## Crystals that contain niobium: calculated Debye temperature, Poisson's ratio and Young's modulus

The Debye temperature, Poisson's ratio and Young's modulus shown here for 6 crystals that contain niobium were obtained by calculation, with PET-OMat-S as the method and UPET 0.3.1 as the program. The mean atomic mass comes straight from the formula and is not an outcome of the calculations.

```
crystal	structure	elastic Debye temperature (K)	Poisson's ratio	mean atomic mass (u)	Young's modulus (GPa)
Mg2NbAlS6	R3	322	0.3219	36.1	54
NbMo2	cubic Laves	254	0.4220	94.9	98
HfTa6NbSi8	Amm2	319	0.3417	98.9	159
NbCrO4	Cmmm	596	0.3160	34.8	216
TaNbRe2	C2/m	342	0.3169	161.6	293
NbMoN2	P-3m1	716	0.2493	54.2	481
```

Sorting the crystals by Poisson's ratio gives exactly the reverse of the order by Debye temperature, with no exception. NbCrO4 and TaNbRe2 have nearly the same Poisson's ratio, 0.3160 and 0.3169, yet their Debye temperatures differ clearly: 596 K against 342 K.